Crystals of space group I4/mmm that contain oxygen: volume per atom and elastic constant C44

The table lists volume per atom and elastic constant C44 for 11 crystals of space group I4/mmm that contain oxygen, calculated with MACE-MPA-0 in MACE.

| crystal | volume per atom (Å³) | C44 (GPa) |
|---|---|---|
| Mg4ZnO5 | 9.8 | 121 |
| La2CoO4 | 13.8 | 57 |
| Ca3Ru2O7 | 12.6 | 55 |
| Sr3Ga2O6 | 14.1 | 55 |
| TiTa2RuPb4O12 | 13.3 | 50 |
| Ba3In2O6 | 18.1 | 35 |
| Ce2CoO4 | 13.3 | 31 |
| La2AsO2 | 20.6 | 29 |
| Sr5Se4O | 29.0 | 24 |
| Ba3Au2O6 | 17.6 | 23 |
| Na5Au3O4 | 16.6 | 21 |

By and large, the crystals with the larger volume per atom are those with the lower elastic constant C44. La2AsO2 and Na5Au3O4 break the pattern. The volume per atom of La2AsO2 is larger (20.6 Å³ against 16.6 Å³), but its elastic constant C44 is higher (29 GPa against 21 GPa). Another exception: Sr3Ga2O6 has a larger volume per atom than Ce2CoO4 (14.1 Å³ against 13.3 Å³) and still a higher elastic constant C44 (55 GPa against 31 GPa).